Here you will find 12 crystals of three elements together with their Fermi velocity, density of states near the Fermi level and volume per atom. Every value comes from an LDA calculation run in SIESTA.

```
crystal                mean Fermi velocity (×10⁵ m/s)  DOS within 0.2 eV of the Fermi level (states/eV per atom)  volume per atom (Å³)
NbCoSb (half-Heusler)                           2.226                                                      1.350                 16.96
Fe2SeO (R-3m)                                   2.340                                                      0.858                 12.05
MgRuAs2 (R3m)                                   3.440                                                      0.888                 22.88
Nb2CuAg (P4mm)                                  3.467                                                      0.885                 15.70
ZnSiSb2 (P3m1)                                  4.146                                                      0.284                 27.17
TaMoN (R3m)                                     4.201                                                      0.577                 12.27
NbMoN (P3m1)                                    5.562                                                      0.592                 12.63
GaSbAs2 (P3m1)                                  5.815                                                      0.167                 27.44
NbSe2F (P4/mmm)                                 5.982                                                      0.377                 24.45
TiNbB2 (P4/mmm)                                 6.827                                                      0.343                 11.45
InNiAg (I4mm)                                   6.916                                                      0.466                 15.28
LiIn2Pt (Heusler)                              10.940                                                      0.245                 16.97
```

The density of states near the Fermi level mostly runs against the Fermi velocity: when the Fermi velocity is higher, the density of states near the Fermi level is usually lower. An example that goes the other way: the Fermi velocity of InNiAg (6.916 ×10⁵ m/s) is higher than that of ZnSiSb2 (4.146 ×10⁵ m/s), and still InNiAg has a higher density of states near the Fermi level, 0.466 states/eV per atom compared with 0.284 states/eV per atom. The same happens with TiNbB2 and GaSbAs2. Although TiNbB2 has a higher Fermi velocity than GaSbAs2 (6.827 ×10⁵ m/s versus 5.815 ×10⁵ m/s), its density of states near the Fermi level of 0.343 states/eV per atom is higher than that of GaSbAs2, which is 0.167 states/eV per atom.